Computed change in volume per atom and distance to the site's neighbours for a set of point defects in crystals that contain nickel

Here we look at 11 point defects in crystals that contain nickel. For each of them the table gives the change in volume per atom and distance to the site's neighbours, calculated with MACE-MPA-0 in MACE.

```json
[
  {"crystal": "MnNiGe", "crystal structure": "P6_3/mmc", "defect": "25% Au", "change in volume (%)": 10.3, "mean distance to neighbours (Å)": 2.926},
  {"crystal": "MnNiP", "crystal structure": "P-62m", "defect": "11.1% Se", "change in volume (%)": 2.4, "mean distance to neighbours (Å)": 2.402},
  {"crystal": "Co3Ni4Cu3", "crystal structure": "P3m1", "defect": "8.33% Pd", "change in volume (%)": 1.7, "mean distance to neighbours (Å)": 2.551},
  {"crystal": "V3Co2NiSi3", "crystal structure": "P3m1", "defect": "Zn-doped, cell of 36 atoms", "change in volume (%)": 0.9, "mean distance to neighbours (Å)": 2.479},
  {"crystal": "Fe3Ni3Pt2", "crystal structure": "P-4m2", "defect": "16.7% Ga", "change in volume (%)": 0.8, "mean distance to neighbours (Å)": 2.658},
  {"crystal": "InNi2SbO6", "crystal structure": "R3", "defect": "25% Zn", "change in volume (%)": 0.7, "mean distance to neighbours (Å)": 2.145},
  {"crystal": "FeNiPt2", "crystal structure": "P4/mmm", "defect": "Mn-doped, cell of 32 atoms", "change in volume (%)": 0.3, "mean distance to neighbours (Å)": 2.712},
  {"crystal": "Al3NiPtRh", "crystal structure": "P4mm", "defect": "Ga-doped, cell of 24 atoms", "change in volume (%)": 0.3, "mean distance to neighbours (Å)": 2.806},
  {"crystal": "NiPdGe", "crystal structure": "P4/nmm", "defect": "25% Fe", "change in volume (%)": 0.2, "mean distance to neighbours (Å)": 2.634},
  {"crystal": "ZnNi3", "crystal structure": "Cu3Au type", "defect": "25% Cu", "change in volume (%)": -0.8, "mean distance to neighbours (Å)": 2.516},
  {"crystal": "Ni2Pd", "crystal structure": "CdI2 type", "defect": "25% Co", "change in volume (%)": -3.2, "mean distance to neighbours (Å)": 2.593}
]
```

No clear connection between the distance to the site's neighbours and the change in volume per atom can be seen among the crystals listed.